You'll find 11 films with (001) faces listed below together with their work function and density of states near the Fermi level, each calculated with PBE using Quantum ESPRESSO. For the geometries, I used structures that had been relaxed with PBEsol beforehand.

| crystal | crystal structure | film | work function (eV) | DOS within 0.2 eV of the Fermi level (states/eV per atom) |
|---|---|---|---|---|
| Sr2VO4(001) | I4/mmm | 12.6 Å | 1.79 | 0.35 |
| Al2Cu(001) | Immm | 8.3 Å | 4.13 | 0.27 |
| Ag(001) | fcc | 6.1 Å | 4.35 | 0.34 |
| Ti3Ni2Si10(001) | – | 11 Å, Ni at the surface | 4.36 | 0.44 |
| Si(001) | I4_1/amd | 22.4 Å | 4.38 | 0.37 |
| MoSi2(001) | I4/mmm | 7.8 Å | 4.43 | 0.46 |
| Ni3PdSi4(001) | – | 11 Å, Pd at the surface | 4.51 | 0.34 |
| CrFe2(001) | Fmmm | 17.8 Å | 4.72 | 1.01 |
| Fe(001) | fcc | 6.8 Å | 4.83 | 0.97 |
| VNi2(001) | Immm | 15.0 Å | 4.90 | 1.09 |
| Co2C(001) | Pnnm | 11.4 Å | 5.13 | 1.22 |

The table suggests that the work function tends to be larger in crystals whose density of states near the Fermi level is higher, at least as a rule. There are exceptions, such as Ti3Ni2Si10(001) compared with Ni3PdSi4(001). The density of states near the Fermi level is higher for Ti3Ni2Si10(001), at 0.44 states/eV per atom rather than 0.34 states/eV per atom, and yet the work function is smaller, at 4.36 eV rather than 4.51 eV.

Co2C(001) has the highest density of states near the Fermi level in the table, at 1.22 states/eV per atom, and Al2Cu(001) the lowest, at 0.27 states/eV per atom. The mean density of states near the Fermi level is 0.40 states/eV per atom for the 4 crystals that contain silicon and 0.75 states/eV per atom for all the others.